## Maximum atomic spin moment and maximum gap near the Fermi level of point defects in crystals that contain fluorine

The table below lists the maximum atomic spin moment and maximum gap near the Fermi level of 7 point defects in crystals that contain fluorine, which we calculate with PBEsol in VASP 6.6.1.

| crystal | crystal structure | defect | max. spin moment of an atom (μB) | max. gap near the Fermi level (eV) |
|---|---|---|---|---|
| CaF2 | fluorite | Er-doped, cell of 24 atoms | 2.110 | 1.05 |
| Ba2CuO2F | R-3m | Mg-doped, cell of 42 atoms | 0.046 | 1.41 |
| CrF3 | R-3c | 25% Zn | 2.632 | 1.36 |
| BaBrF | P4/nmm | 12.5% Te | 0.388 | 3.31 |
| AlF3 | Cmcm | Pb-doped, cell of 24 atoms | 0.356 | 4.75 |
| LiMnF3 | R-3 | Cd-doped, cell of 40 atoms | 4.533 | 0.96 |
| BaIF | P4/nmm | I vacancy, cell of 23 atoms | 0.031 | 3.09 |

Crystals with a larger maximum atomic spin moment mostly have a smaller maximum gap near the Fermi level. One departure is seen for BaBrF with 12.5% Te, whose maximum atomic spin moment of 0.388 μB is larger than the 0.046 μB of Mg-doped Ba2CuO2F, while its maximum gap near the Fermi level of 3.31 eV is larger than the 1.41 eV of Mg-doped Ba2CuO2F. Pb-doped AlF3 shows the largest maximum gap near the Fermi level in the table, at 4.75 eV, while Cd-doped LiMnF3 has the smallest, at 0.96 eV.